**Summary of density and volume per atom for crystals of three elements**

For 12 crystals of three elements we calculated the density and volume per atom with optB88-vdW in SIESTA. The values are set out in the following table.

| crystal | structure | density (g/cm³) | volume per atom (Å³) |
|---|---|---|---|
| MgZnO2 | I4_1/amd | 5.1 | 9.811 |
| NbAl2Ni9 | P4/mmm | 8.0 | 11.710 |
| MgZnO2 | P3m1 | 4.1 | 12.186 |
| Li5NCl2 | R-3m | 1.8 | 13.970 |
| Nb6C2N | P312 | 7.9 | 13.989 |
| LiTaO3 | Cmcm | 5.5 | 14.146 |
| Ni3Pd3Sn2 | Pmm2 | 10.2 | 14.981 |
| HfMoSi4 | Cmme | 7.0 | 15.284 |
| ZrPtSi | Pnma | 10.4 | 16.770 |
| NbSbCl | R3m | 5.9 | 23.589 |
| HfSnSe4 | P2/m | 6.3 | 26.741 |
| SnPbCl4 | R-3m | 4.5 | 28.582 |

SnPbCl4 shows the largest volume per atom in the table, at 28.582 Å³, whilst MgZnO2 (I4_1/amd) shows the smallest, at 9.811 Å³. No clear trend links volume per atom with density across these crystals. For reference, density is mean atomic mass over volume per atom. Taking u and Å³, the quotient times 1.6605 is the density in g/cm³. A similar volume per atom does not guarantee a similar density. Li5NCl2 (13.970 Å³) and LiTaO3 (14.146 Å³) have densities of 1.8 g/cm³ and 5.5 g/cm³ respectively.